# Crystals that contain carbon and their band gap, effective electron mass, mean nearest-neighbour distance and birefringence

The following table gathers calculated band gap, effective electron mass, mean nearest-neighbour distance and birefringence for 9 crystals that contain carbon. The calculations were performed in the unnamed plane-wave code at the PBEsol level. With PBEsol, calculated band gaps tend to fall below the measured values.

| crystal | band gap (eV) | electron mass (mₑ) | mean nearest-neighbour distance (Å) | birefringence, extraordinary less ordinary index |
|---|---|---|---|---|
| GeC (R3m) | 1.899 | 0.349 | 1.975 | 0.04 |
| SiSnC2 (P3m1) | 1.581 | 0.415 | 1.953 | 0.15 |
| CdCN2 (R-3m) | 2.283 | 0.696 | 1.514 | 0.74 |
| ZnCdC2N4 (P-3m1) | 2.146 | 0.696 | 1.490 | 0.80 |
| ZnCdC2O6 (R-3) | 3.280 | 0.722 | 1.471 | -0.25 |
| MgCN2 (R-3m) | 3.669 | 0.944 | 1.471 | 0.55 |
| ZnCO3 (R-3c) | 3.657 | 0.672 | 1.452 | -0.25 |
| GaInC3N6 (R3c) | 2.029 | 0.889 | 1.389 | 0.68 |
| CO2 (P6_222) | 6.271 | 1.178 | 1.387 | 0.00 |

The effective electron mass is largest for CO2, with 1.178 mₑ, and smallest for GeC, with 0.349 mₑ. In most cases, the crystal with the larger effective electron mass of a given pair is the one with the smaller mean nearest-neighbour distance. Compare CdCN2 with ZnCO3. With 0.696 mₑ against 0.672 mₑ, CdCN2 has a larger effective electron mass, yet its mean nearest-neighbour distance of 1.514 Å is larger than the 1.452 Å of ZnCO3.